Calculated maximum atomic spin moments of crystals that contain selenium

We computed the maximum atomic spin moments of 8 crystals that contain selenium at the TPSS level in VASP 6.6.1, and the table gathers the values. The geometries used throughout were relaxed beforehand with rev-vdW-DF2, a different method from the one used for the properties. We include the mean atomic mass for reference. It is obtained from the formula, not computed.

| crystal | max. spin moment of an atom (μB) | mean atomic mass (u) |
|---|---|---|
| PtReSe4 (P3m1) | 0.9 | 116.20 |
| VTeSe (P-3m1) | 0.9 | 85.84 |
| ReSnSe4 (P-3m1) | 0.9 | 103.47 |
| VMoSe4 (P-6m2) | 0.9 | 77.13 |
| VSnSe3S (P3m1) | 1.3 | 73.10 |
| VPtSe3S (P3m1) | 1.4 | 85.83 |
| Cr2TeSe2 (R3m) | 3.1 | 77.91 |
| MnBi2Se4 (R-3m) | 4.3 | 112.68 |

Knowing the maximum atomic spin moment of a crystal in this set says little about its mean atomic mass.